**Computed formation energy and density across crystals that contain tungsten**

For this exercise we computed the formation energy and density of 9 crystals that contain tungsten with LDA, using VASP, and collected the results in the following table.

| crystal | formation energy (eV/atom) | density (g/cm³) |
|---|---|---|
| ZrHfW2O10 (P1) | -3.009 | 7.97 |
| ReWMo2O12 (Imm2) | -2.246 | 5.82 |
| WSeO6 (P4mm) | -1.432 | 5.97 |
| W2TeS3 (P3m1) | -0.732 | 8.74 |
| WSnSeS3 (P3m1) | -0.450 | 6.74 |
| NbWMo (P-3m1) | -0.064 | 12.99 |
| Zr2HfTaNb4W4 (Pmm2) | -0.018 | 12.62 |
| Al2W (Cmmm) | 0.022 | 8.97 |
| W5Mo3 (R32) | 0.093 | 16.11 |

If you plot the formation energy against the density, most points follow a rising trend, so a higher density usually means a higher formation energy. Contrary to this tendency, ZrHfW2O10 has a higher density than WSeO6 (7.97 g/cm³ against 5.97 g/cm³), while its formation energy is lower (-3.009 eV/atom against -1.432 eV/atom). You will find one more exception when you look at NbWMo and Al2W: the density of NbWMo is higher, 12.99 g/cm³ against 8.97 g/cm³, while its formation energy is still lower, -0.064 eV/atom compared with 0.022 eV/atom. The density is highest for W5Mo3, at 16.11 g/cm³, and lowest for ReWMo2O12, at 5.82 g/cm³.